The table lists the work function, surface energy and density of states near the Fermi level of 6 films with (111) faces that contain palladium, as calculated at the PBEsol level with Quantum ESPRESSO.

```
crystal	crystal structure	film	work function (eV)	surface energy (J/m²)	DOS within 0.2 eV of the Fermi level (states/eV per atom)
LaPd3(111)	Cu3Au type	4.8 Å	3.382	1.26	0.3
ScPd3(111)	Cu3Au type	4.6 Å	4.569	1.72	0.6
TiPd3(111)	Cu3Au type	8.9 Å	5.108	1.91	0.5
FePd3(111)	Cu3Au type	8.8 Å	5.113	1.76	0.8
Pd(111)	fcc	15.7 Å	5.361	1.69	2.2
AuPd3(111)	Cu3Au type	6.8 Å	5.493	1.58	1.6
```

- Where the work function is larger, the density of states near the Fermi level is mostly higher too.
- A departure from this tendency is seen for TiPd3(111) and ScPd3(111). Although the work function of TiPd3(111) (5.108 eV) is larger than that of ScPd3(111) (4.569 eV), its density of states near the Fermi level is lower, at 0.5 states/eV per atom against 0.6 states/eV per atom.
- The highest density of states near the Fermi level in the table is found for Pd(111) (2.2 states/eV per atom), and the lowest for LaPd3(111) (0.3 states/eV per atom).